For 19 crystals that contain cobalt, volume per atom and Young's modulus were computed using SevenNet-l3i5 in SevenNet 0.13.0, and the results are collected below.

<table>
<tr><th>crystal</th><th>volume per atom (Å³)</th><th>Young's modulus (GPa)</th></tr>
<tr><td>Co3RhRu4 (Pmm2)</td><td>12.932</td><td>201.65</td></tr>
<tr><td>KNaCo4Se4 (C2/m)</td><td>19.331</td><td>36.41</td></tr>
<tr><td>TiV3CoPd3Si4 (Pm)</td><td>13.867</td><td>153.51</td></tr>
<tr><td>MnCo2MoP2 (Pmn2_1)</td><td>11.704</td><td>158.54</td></tr>
<tr><td>CoPd2PtSi4 (Pm)</td><td>14.288</td><td>114.78</td></tr>
<tr><td>MnCoB2 (I-4m2)</td><td>8.011</td><td>224.71</td></tr>
<tr><td>CoNiPt (Imm2)</td><td>12.537</td><td>212.63</td></tr>
<tr><td>Co3Ni (Imm2)</td><td>10.712</td><td>178.17</td></tr>
<tr><td>CoRu2Sn (Heusler)</td><td>14.661</td><td>103.71</td></tr>
<tr><td>CoNiAu2Sn4 (C2/m)</td><td>20.147</td><td>67.16</td></tr>
<tr><td>Mn3Fe9Co4 (Pmmm)</td><td>11.352</td><td>167.37</td></tr>
<tr><td>CoAg (Cmmm)</td><td>14.526</td><td>92.95</td></tr>
<tr><td>MnCoSn2O6 (R3)</td><td>12.136</td><td>126.81</td></tr>
<tr><td>Fe2CoPt (P4/mmm)</td><td>12.454</td><td>195.70</td></tr>
<tr><td>Fe2CoNi (Pmma)</td><td>11.408</td><td>185.66</td></tr>
<tr><td>MnFe5Co (Cm)</td><td>11.383</td><td>155.59</td></tr>
<tr><td>Fe4Co3Ni (Pmm2)</td><td>11.143</td><td>166.67</td></tr>
<tr><td>Co2IrSi6 (P-3m1)</td><td>13.633</td><td>56.16</td></tr>
<tr><td>Fe3CoNi8 (Pmmm)</td><td>11.029</td><td>220.96</td></tr>
</table>

In general, the Young's modulus falls as the volume per atom rises, with a few departures. Not every pair fits. Co3RhRu4 has 12.932 Å³ for the volume per atom and MnFe5Co has 11.383 Å³, but the Young's modulus of Co3RhRu4 (201.65 GPa) is higher than that of MnFe5Co (155.59 GPa). These calculations say nothing about whether every crystal here can be made. Several may exist only on paper.